# Change in volume per atom and maximum gap near the Fermi level of selected point defects in crystals that contain oxygen

Below are 7 point defects in crystals that contain oxygen with their change in volume per atom and maximum gap near the Fermi level. The values come from PBE calculations in SIESTA 5.4.2.

| crystal | crystal structure | defect | change in volume (%) | max. gap near the Fermi level (eV) |
|---|---|---|---|---|
| CdSnO3 | C2/m | Zn-doped, cell of 30 atoms | -1.3 | 0.6 |
| SrTiO3 | P4/mmm | La-doped, +1% biaxial strain in the (001) plane, cell of 30 atoms | 0.1 | 2.0 |
| HfZn2O4 | spinel | Sc-doped, cell of 28 atoms | -0.7 | 2.8 |
| K2CaC2O6 | R-3m | 12.5% Sr | -1.3 | 4.1 |
| ZnIn2O4 | spinel | 12.5% Ge | -1.1 | 0.9 |
| HfO2 | P4_2/nmc | 6.25% Si, +3% biaxial strain in the (001) plane | -0.2 | 4.3 |
| ZrTiO4 | I-4m2 | Nb-doped, cell of 30 atoms | 1.5 | 2.5 |

The change in volume per atom does not follow the maximum gap near the Fermi level in any evident way in these data. At 4.3 eV, the maximum gap near the Fermi level of HfO2 with 6.25% Si is the largest in the table. That of Zn-doped CdSnO3, 0.6 eV, is the smallest.